Listed here are 12 crystals that contain arsenic with their formation energy and effective hole mass, calculated at the PW91 level using GPAW 26.7.0. The column of mean atomic masses is derived from the formulas alone.

```
crystal           formation energy (eV/atom)  hole mass (mₑ)  mean atomic mass (u)
Al2Ga4As5P (Cm)                       -0.422            0.12                  61.5
Ga3As2P (I-4m2)                       -0.366            0.09                  65.0
Mg6AsP3 (R-3m)                        -0.534            0.52                  31.4
Al3SbAs2 (I-4m2)                      -0.397            0.20                  58.8
Al4Sb2AsP (Pm)                        -0.374            0.34                  57.2
Al4As3P (Amm2)                        -0.560            0.25                  45.5
Al2AsP (R3m)                          -0.598            0.28                  40.0
Mg3AsP (Cmme)                         -0.521            0.48                  35.8
Mg3As2 (Pn-3m)                        -0.499            0.50                  44.6
Mg6As3P (R-3m)                        -0.510            0.49                  40.2
Al3As2P (I-4m2)                       -0.574            0.27                  43.6
Li2AsPSe4 (P1)                        -0.555            0.54                  54.5
```

Of the crystals in the table, Ga3As2P has the highest formation energy (-0.366 eV/atom) and Al2AsP the lowest (-0.598 eV/atom). A higher formation energy usually goes together with a higher mean atomic mass in this table. The tendency does not hold for Mg6AsP3 and Al3As2P. The formation energy is -0.534 eV/atom for Mg6AsP3 and -0.574 eV/atom for Al3As2P, so it is higher for Mg6AsP3, whereas the mean atomic mass of Mg6AsP3 (31.4 u) is lower than that of Al3As2P (43.6 u). Mg3AsP and Al4As3P also depart from the tendency. Although the formation energy of Mg3AsP is higher, at -0.521 eV/atom compared with -0.560 eV/atom for Al4As3P, its mean atomic mass (35.8 u) is lower than that of Al4As3P (45.5 u).